Listed here are lattice parameter c, volume per atom, band gap and density for 9 crystals with the wurtzite structure. They were obtained from calculations with CP2K at the PBE+D4 level.

| crystal | c (Å) | volume per atom (Å³) | band gap (eV) | density (g/cm³) |
|---|---|---|---|---|
| AlN | 4.96 | 10.35 | 4.3 | 3.3 |
| BP | 5.25 | 11.36 | 1.0 | 3.1 |
| InN | 5.77 | 15.92 | 0.0 | 6.7 |
| AlP | 6.32 | 20.28 | 2.1 | 2.4 |
| CdS | 6.76 | 25.23 | 1.2 | 4.8 |
| CuI | 7.02 | 27.61 | 1.2 | 5.7 |
| CdSe | 7.10 | 28.92 | 0.6 | 5.5 |
| AlSb | 7.15 | 29.13 | 1.0 | 4.2 |
| GaBi | 7.40 | 32.23 | 0.0 | 7.2 |

Crystals with a larger band gap tend to have a lower density, though not in every case. The tendency does not hold for CdS compared with BP. With a larger band gap (1.2 eV, against 1.0 eV for BP), CdS has a higher density, 4.8 g/cm³ against 3.1 g/cm³. A further exception is CuI. Its band gap is larger than that of AlSb (1.2 eV against 1.0 eV), yet its density is higher (5.7 g/cm³ against 4.2 g/cm³). The mean band gap is 2.5 eV over the 3 crystals that contain aluminium and 0.7 eV over all other entries.